We calculated the minimum direct gap, density, formation energy and mean nearest-neighbour distance of 9 crystals that contain magnesium with optB88-vdW. The runs were done in SIESTA 5.4.2. The table shows the results.

```
crystal     structure  minimum direct gap (eV)  density (g/cm³)  formation energy (eV/atom)  mean nearest-neighbour distance (Å)
MgSiO3           C2/c                    4.701             3.03                      -3.094                               1.7187
MgTiO3           C2/c                    3.924             3.14                      -3.314                               1.8526
Mg2SiGeN4         I-4                    3.398             3.69                      -1.136                               1.8751
Mg2Zn3O5         Imm2                    1.615             4.41                      -2.217                               1.9907
MgZnO2           Pmmn                    2.889             5.15                      -2.498                               2.1244
Mg2ZnCdO4      P4/mmm                    2.125             5.47                      -2.159                               2.2248
Mg6Se5S            R3                    2.767             3.00                      -1.450                               2.5502
Mg2Cd2TeS3       P3m1                    0.341             3.83                      -1.079                               2.5591
CaMgBiF        P4/nmm                    1.083             5.39                      -1.982                               2.6855
```

Crystals with a larger mean nearest-neighbour distance mostly have a smaller minimum direct gap. The tendency does not hold for Mg6Se5S and Mg2Zn3O5. The mean nearest-neighbour distance of Mg6Se5S is larger (2.5502 Å, against 1.9907 Å for Mg2Zn3O5). Its minimum direct gap is larger (2.767 eV, against 1.615 eV).